Computed ionisation energy and minimum direct gap for a set of films with (001) faces

Calculations with LDA in GPAW 26.7.0 gave the ionisation energy and minimum direct gap of 10 films with (001) faces, which the table reports. The crystal structures were relaxed beforehand with PBEsol.

```
crystal	crystal structure	film	ionisation energy (eV)	minimum direct gap (eV)
KSbF6(001)	Fm-3m	13.6 Å	9.85	5.191
SiO2(001)	P4_32_12	5.3 Å	7.99	3.407
TiGe2O6(001)	C2	5.8 Å	7.49	2.478
MgWO4(001)	P2/c	9.9 Å	7.48	3.278
LiAlO2(001)	P4_12_12	6.3 Å	6.66	3.823
LiGaO2(001)	P4_12_12	4.8 Å	6.34	2.549
SnF2(001)	P4_12_12	6.1 Å	5.91	3.065
InS(001)	Pnnm	3.9 Å	5.61	1.418
AgCl(001)	rock salt	21.8 Å	5.59	2.095
PtI2(001)	P2_1/c	6.7 Å	5.48	0.387
```

- Of all entries, KSbF6(001) has the highest ionisation energy (9.85 eV) and PtI2(001) the lowest ionisation energy (5.48 eV).
- In most cases, a larger minimum direct gap goes with a higher ionisation energy.
- The tendency does not hold for LiAlO2(001) compared with TiGe2O6(001). Although the minimum direct gap of LiAlO2(001) is larger, at 3.823 eV against 2.478 eV, its ionisation energy of 6.66 eV is lower than the 7.49 eV of TiGe2O6(001).